Calculated defect formation energy and density of states near the Fermi level for point defects in crystals that contain molybdenum

The table below lists defect formation energy and density of states near the Fermi level for 9 point defects in crystals that contain molybdenum, all calculated with PBEsol in SIESTA.

```json
[
  {"crystal": "TaCo6Mo", "crystal structure": "P-6m2", "defect": "Co vacancy (site 2 of 2), cell of 23 atoms", "defect formation energy (eV)": 2.3, "DOS within 0.4 eV of the Fermi level (states/eV per atom)": 1.01},
  {"crystal": "Ta2Mo2CN3", "crystal structure": "P3m1", "defect": "Mo vacancy (site 1 of 2), cell of 31 atoms", "defect formation energy (eV)": 2.5, "DOS within 0.4 eV of the Fermi level (states/eV per atom)": 0.40},
  {"crystal": "HfMoN2", "crystal structure": "P-6m2", "defect": "N vacancy (next to 2 Hf and 3 Mo), cell of 31 atoms", "defect formation energy (eV)": 2.4, "DOS within 0.4 eV of the Fermi level (states/eV per atom)": 0.46},
  {"crystal": "WMoSiC", "crystal structure": "P3m1", "defect": "C interstitial, cell of 37 atoms", "defect formation energy (eV)": 1.6, "DOS within 0.4 eV of the Fermi level (states/eV per atom)": 0.40},
  {"crystal": "MoN", "crystal structure": "WC type", "defect": "Mo vacancy, cell of 35 atoms", "defect formation energy (eV)": -2.1, "DOS within 0.4 eV of the Fermi level (states/eV per atom)": 0.44},
  {"crystal": "ZrMoN2", "crystal structure": "P-6m2", "defect": "Zr-on-Mo antisite, cell of 36 atoms", "defect formation energy (eV)": -2.7, "DOS within 0.4 eV of the Fermi level (states/eV per atom)": 0.25},
  {"crystal": "Al12Mo", "crystal structure": "Im-3", "defect": "Mo-on-Al antisite, cell of 26 atoms", "defect formation energy (eV)": 2.2, "DOS within 0.4 eV of the Fermi level (states/eV per atom)": 0.40},
  {"crystal": "WMo2Ge6", "crystal structure": "C2/m", "defect": "W-on-Ge antisite (next to 5 Ge, 3 Mo and 2 W), cell of 27 atoms", "defect formation energy (eV)": 2.4, "DOS within 0.4 eV of the Fermi level (states/eV per atom)": 0.31},
  {"crystal": "CrMoC2", "crystal structure": "P-3m1", "defect": "Mo-on-Cr antisite, cell of 36 atoms", "defect formation energy (eV)": 0.3, "DOS within 0.4 eV of the Fermi level (states/eV per atom)": 0.44}
]
```

The Co vacancy in TaCo6Mo comes out on top for density of states near the Fermi level with 1.01 states/eV per atom, while the Zr-on-Mo antisite in ZrMoN2 sits at the bottom with 0.25 states/eV per atom. Knowing the defect formation energy of a crystal here tells you little about its density of states near the Fermi level. Quick note on the defects: they are neutral, and the energies assume exchange of atoms with the pure elements.